Below are 11 crystals that contain phosphorus. Their formation energy and minimum direct gap were computed at the r2SCAN level with GPAW. One column is not a calculated result. The mean atomic mass follows from the formula of each crystal.

```
crystal            formation energy (eV/atom)  mean atomic mass (u)  minimum direct gap (eV)
Li4ZnP2 (R-3m)                          -0.66                 22.16                    2.140
CaLiP (P-62m)                           -1.19                 26.00                    1.786
AlPS4 (I-4)                             -0.70                 31.03                    3.027
Ba3AlPO7 (P6_3mc)                       -2.96                 48.49                    3.783
ZnSiAsP (Cc)                            -0.34                 49.84                    1.432
AlGa2As2P (P3m1)                        -0.54                 57.87                    1.559
Zn2Ge2SbAsP2 (P1)                       -0.19                 66.83                    0.818
Ag3PbP7 (P2_1/m)                        -0.05                 67.97                    0.913
In6AsP5 (C222)                          -0.39                 76.56                    0.864
In3SbP2 (I-4m2)                         -0.29                 88.03                    0.328
Ag6SbPTe6 (R3m)                         -0.05                111.83                    0.844
```

For Ba3AlPO7 the minimum direct gap is 3.783 eV, the largest value in the table. For In3SbP2 it is 0.328 eV, the smallest value. A tendency appears when we sort by the formation energy. As the formation energy becomes higher, the minimum direct gap mostly becomes smaller. An example against the trend is Ag3PbP7 compared with In3SbP2. With -0.05 eV/atom against -0.29 eV/atom, Ag3PbP7 has the higher formation energy. Its minimum direct gap, however, is larger: 0.913 eV against 0.328 eV.